For 12 films that contain ruthenium, the density of states near the Fermi level and mean nearest-neighbour distance given below were calculated at the r2SCAN level using the unnamed plane-wave code.

| crystal | crystal structure | film | DOS within 0.2 eV of the Fermi level (states/eV per atom) | mean nearest-neighbour distance (Å) |
|---|---|---|---|---|
| RuB2(100) | Pmmn | 8.6 Å | 0.266 | 1.88 |
| RuO2(001) | rutile | 20.1 Å | 0.449 | 1.91 |
| RuWN(100) | P4/nmm | 7.0 Å | 0.620 | 2.18 |
| NiRuSiSn(100) | Pmn2_1 | 7.4 Å | 0.439 | 2.33 |
| Al5Ni2PtRu2(110) | P4/mmm | 8.5 Å | 0.436 | 2.48 |
| Al2NiRu(110) | – | 10 Å, Al at the surface | 0.494 | 2.49 |
| RuMo(11-20) | WC type | 5.5 Å | 1.028 | 2.57 |
| Rh2Ru5(100) | C2/m | 8.8 Å | 1.213 | 2.57 |
| SrRu2As2(100) | I4/mmm | 6.2 Å | 0.576 | 2.57 |
| Pt3Ru2(10-11) | R-3m | 4.7 Å | 1.459 | 2.58 |
| Ru3Mo(0001) | P6_3/mmc | 6.4 Å | 1.137 | 2.59 |
| CaRu4Sn6(001) | I-42m | 9.8 Å | 0.712 | 2.67 |

In terms of mean nearest-neighbour distance, CaRu4Sn6(001) (2.67 Å) and RuB2(100) (1.88 Å) mark the two ends of the range. Mean nearest-neighbour distance and density of states near the Fermi level broadly go together in this set, with a larger mean nearest-neighbour distance usually matched by a higher density of states near the Fermi level. The tendency does not hold for CaRu4Sn6(001) and Rh2Ru5(100). Although CaRu4Sn6(001) has a larger mean nearest-neighbour distance (2.67 Å, against 2.57 Å for Rh2Ru5(100)), its density of states near the Fermi level of 0.712 states/eV per atom is lower than the 1.213 states/eV per atom of Rh2Ru5(100). SrRu2As2(100) (mean nearest-neighbour distance 2.57 Å, density of states near the Fermi level 0.576 states/eV per atom) and Ru3Mo(0001) (mean nearest-neighbour distance 2.59 Å, density of states near the Fermi level 1.137 states/eV per atom) are nearly matched in the first property and distinct in the second.